The table lists the electron affinity and band gap of 6 sheets that contain phosphorus, all calculated with r2SCAN in VASP. No relaxation was performed at this stage. The structures had already been relaxed with rev-vdW-DF2.

| crystal | form | electron affinity (eV) | band gap (eV) |
|---|---|---|---|
| CdSnP2S6 | single layer | 3.70 | 2.16 |
| CrPS4 | single layer | 4.82 | 1.29 |
| PtSnP2Se6 | single layer | 4.48 | 1.11 |
| CrAgP2Se6 | single layer | 4.57 | 1.11 |
| BP | 2 layers | 4.74 | 0.97 |
| B3P2N | 2 layers | 4.03 | 0.57 |

Ordering the crystals by band gap does not bring the electron affinity into any recognisable order.